Values of density of states near the Fermi level, work function and net spin moment per atom for a set of films that contain iron

Below are the density of states near the Fermi level, work function and net spin moment per atom of 6 films that contain iron. None of these numbers comes from experiment. They were all calculated in GPAW at the revPBE level. A note on structures. These were relaxed with PBEsol before the calculations here.

```
crystal	crystal structure	film	DOS within 0.2 eV of the Fermi level (states/eV per atom)	work function (eV)	net moment per atom (μB)
Fe3NiB4(001)	–	8 Å, Ni at the surface	0.65	4.9	0.6
Cd3Fe2O5(001)	–	12 Å, Fe at the surface	0.84	3.5	0.8
FeB(001)	Pnma	5.9 Å	0.58	4.4	0.9
Fe2As(001)	P4/nmm	5.8 Å	0.71	4.0	1.3
FeO(101)	P4_2/mmc	7.3 Å	0.70	3.9	1.5
Fe4Co(100)	–	11 Å, Fe at the surface	0.75	3.4	2.4
```

For Fe4Co(100) the net spin moment per atom is 2.4 μB. No crystal in the table goes above that. For Fe3NiB4(001) it is 0.6 μB, and none goes below. Now compare net spin moment per atom and work function. Crystals with a larger net spin moment per atom mostly have a smaller work function. This is a tendency, not a strict rule. The trend does not hold for every pair. Compare Fe2As(001) with Cd3Fe2O5(001). The net spin moment per atom of Fe2As(001) is 1.3 μB, that of Cd3Fe2O5(001) is 0.8 μB. But the work function of Fe2As(001) is larger, at 4.0 eV against 3.5 eV.